Calculated data: band gaps of 19 crystals of space group R-3. Method: HSE03. Program: VASP 6.6.1. Before these calculations, all structures had been relaxed with PBEsol. The mean atomic mass is given for reference. It follows directly from the formula.

| crystal | mean atomic mass (u) | band gap (eV) |
|---|---|---|
| SnPb6Se7 | 136.8 | 0.3 |
| SnPb6S7 | 113.3 | 0.3 |
| Li3SbSe3 | 54.2 | 2.1 |
| CdSnO3 | 55.8 | 2.5 |
| TaNbAg2O6 | 58.6 | 2.5 |
| Ba2TaBiO6 | 76.1 | 3.4 |
| Na2TaNbO6 | 41.6 | 3.4 |
| Li2TaNbO6 | 38.4 | 4.0 |
| MgTiB2O6 | 19.0 | 4.4 |
| La2TiZnO6 | 48.7 | 4.5 |
| Ba2LaTaO6 | 69.1 | 4.9 |
| Al3InO6 | 29.2 | 5.3 |
| ZnSiO3 | 28.3 | 5.6 |
| ScGaO3 | 32.5 | 5.7 |
| Sc3GaO6 | 30.1 | 5.9 |
| La2ScAlO6 | 44.6 | 6.0 |
| Al3GaO6 | 24.7 | 6.3 |
| YAl3O6 | 26.6 | 6.5 |
| ScAl3O6 | 22.2 | 6.8 |

The band gap mostly runs against the mean atomic mass. A higher mean atomic mass tends to mean a smaller band gap. An example that breaks the trend is La2ScAlO6, whose mean atomic mass of 44.6 u is higher than the 19.0 u of MgTiB2O6, but whose band gap of 6.0 eV is larger than the 4.4 eV of MgTiB2O6. Ba2LaTaO6 against Na2TaNbO6 is likewise an exception. Mean atomic mass: 69.1 u for Ba2LaTaO6, 41.6 u for Na2TaNbO6. Band gap: 4.9 eV for Ba2LaTaO6, 3.4 eV for Na2TaNbO6. So Ba2LaTaO6 has the higher mean atomic mass but the larger band gap. The mean band gap is 4.9 eV over the 16 crystals that contain oxygen. Over the others it is 0.9 eV.